# Crystals that contain scandium, calculated band gap and mean nearest-neighbour distance

The band gap and mean nearest-neighbour distance below were calculated for 10 crystals that contain scandium with TPSS, using VASP 6.6.1.

| crystal | band gap (eV) | mean nearest-neighbour distance (Å) |
|---|---|---|
| YScTaNbO8 (P2) | 3.6 | 1.9811 |
| ScAlN2 (P4/nmm) | 0.3 | 2.0182 |
| ScIn3O6 (Cm) | 1.7 | 2.0935 |
| Sc2GaN3 (I4/mmm) | 0.5 | 2.1700 |
| ScN (rock salt) | 0.0 | 2.2563 |
| YSc2GaN4 (R-3m) | 0.5 | 2.2578 |
| Y2ScInN4 (Pmmm) | 0.7 | 2.3521 |
| ScInHgC2 (P-4m2) | 0.0 | 2.4017 |
| ScAuGe (P6_3mc) | 0.0 | 2.6839 |
| ScRu (CsCl type) | 0.0 | 2.7643 |

For the 3 crystals that contain yttrium, the mean band gap comes to 1.6 eV. The remaining crystals give 0.4 eV. As mean nearest-neighbour distance rises, band gap mostly falls. Compare Y2ScInN4 with ScAlN2. With 2.3521 Å, Y2ScInN4 has the larger mean nearest-neighbour distance (against 2.0182 Å), yet its band gap of 0.7 eV is larger than the 0.3 eV of ScAlN2.